## Calculated maximum zone-centre phonon frequency without LO shift and mean nearest-neighbour distance for crystals of space group I4mm

The table lists maximum zone-centre phonon frequency without LO shift and mean nearest-neighbour distance for 7 crystals of space group I4mm, calculated with MACE-MPA-0 in MACE.

| crystal | max. phonon at Γ, no LO shift (cm⁻¹) | mean nearest-neighbour distance (Å) |
|---|---|---|
| ScGaInSb3 | 217 | 2.8750 |
| Sn5Te2SeS2 | 219 | 2.8693 |
| SrPd2BiP | 216 | 2.6912 |
| SnPb3O4 | 441 | 2.2855 |
| RbYTiO4 | 860 | 2.1672 |
| YInPdO4 | 651 | 2.1459 |
| CaYScO4 | 681 | 2.0739 |

A higher maximum zone-centre phonon frequency without LO shift is mostly accompanied by a smaller mean nearest-neighbour distance. ScGaInSb3 and SrPd2BiP deviate from this tendency. ScGaInSb3 has the higher maximum zone-centre phonon frequency without LO shift of the two (217 cm⁻¹ against 216 cm⁻¹), yet its mean nearest-neighbour distance is larger than that of SrPd2BiP (2.8750 Å against 2.6912 Å). Of the crystals in the table, 3 contain yttrium. Their mean maximum zone-centre phonon frequency without LO shift is 731 cm⁻¹, compared with 273 cm⁻¹ for the others.